## Films that contain platinum: density of states near the Fermi level, mean nearest-neighbour distance and work function

The table lists density of states near the Fermi level, mean nearest-neighbour distance and work function for 18 films that contain platinum. All values were calculated at the r2SCAN level with the unnamed code.

```
crystal               crystal structure                     film  DOS within 0.2 eV of the Fermi level (states/eV per atom)  mean nearest-neighbour distance (Å)  work function (eV)
Pd2Pt(001)                       I4/mmm                   11.9 Å                                                       1.80                                 2.75                 5.0
PdPt2(110)                       I4/mmm                    7.8 Å                                                       1.67                                 2.73                 5.5
PtRu2(010)                         Immm                    7.6 Å                                                       1.36                                 2.60                 5.0
NbPt8(001)                       I4/mmm                    7.8 Å                                                       1.02                                 2.69                 5.3
Hf4ZnCuPt2(110)                       –   9 Å, Zn at the surface                                                       0.88                                 2.77                 4.3
Hf2CuPt(110)                     P4/mmm                    9.4 Å                                                       0.87                                 2.71                 4.1
Ni4PdPt2(11-20)                     R3m                    4.0 Å                                                       0.80                                 2.45                 4.6
InPt3(311)                   Cu3Au type                    7.2 Å                                                       0.76                                 2.72                 4.9
BaZnGaPt(11-20)                     R3m                    8.8 Å                                                       0.61                                 2.70                 2.9
Ti2Pt6Si3Ge(100)                      –   8 Å, Ti at the surface                                                       0.47                                 2.47                 4.6
PtSn4(001)                         Ccce                    6.4 Å                                                       0.46                                 2.65                 4.2
Cu4Pt(001)                         Immm                    6.5 Å                                                       0.42                                 2.50                 4.5
NiPt3Si4(010)                    P2_1/m                    3.5 Å                                                       0.36                                 2.29                 4.8
Zr3Co2PtB3C3(100)                     –  10 Å, Pt at the surface                                                       0.34                                 1.82                 4.6
BaPt4Si4(100)                      I4/m                    8.4 Å                                                       0.32                                 2.46                 4.2
Pt2Si3(0001)                   P6_3/mmc                   12.1 Å                                                       0.29                                 2.43                 4.3
Co3Ni5Pt2Si20(11-20)                  –   9 Å, Pt at the surface                                                       0.25                                 2.31                 4.9
Ni2Pd3PtSi3(010)                   Amm2                   21.1 Å                                                       0.24                                 2.35                 4.7
```

Pd2Pt(001) has the highest density of states near the Fermi level here (1.80 states/eV per atom). Ni2Pd3PtSi3(010) has the lowest (0.24 states/eV per atom). The density of states near the Fermi level tends to follow the mean nearest-neighbour distance. Higher values of one mostly come with higher values of the other. InPt3(311) and PtRu2(010) go against this tendency. InPt3(311) has the larger mean nearest-neighbour distance (2.72 Å against 2.60 Å), but its density of states near the Fermi level is lower (0.76 states/eV per atom against 1.36 states/eV per atom).